### On the band gap, density and mean nearest-neighbour distance of crystals of space group Im-3m

We calculated the band gap, density and mean nearest-neighbour distance of 9 crystals of space group Im-3m with rev-vdW-DF2 in VASP 6.6.1. The table reports the results. The column of mean atomic masses is taken from the formulas rather than computed.

```
crystal    mean atomic mass (u)  band gap (eV)  density (g/cm³)  mean nearest-neighbour distance (Å)
MoBr6                     82.20           0.63              3.4                                2.469
Ta3NbAl12                 59.97           0.00              6.3                                2.815
WCl6                      56.65           1.79              2.7                                2.298
MoCl6                     44.09           1.25              2.2                                2.298
Ti3NbAl12                 35.02           0.00              3.7                                2.794
SCl6                      34.97           0.00              2.3                                2.223
MoF6                      29.99           4.14              2.7                                1.846
SF6                       20.86           5.71              2.5                                1.595
MoH6                      14.57           0.00              3.5                                1.005
```

The mean nearest-neighbour distance ranges from 1.005 Å for MoH6 to 2.815 Å for Ta3NbAl12. Where the mean atomic mass is higher, the mean nearest-neighbour distance is usually larger too. Compare WCl6 with Ti3NbAl12. The mean atomic mass is 56.65 u for WCl6 and 35.02 u for Ti3NbAl12. The mean nearest-neighbour distance, however, is 2.298 Å for WCl6 and 2.794 Å for Ti3NbAl12, so it is smaller for WCl6.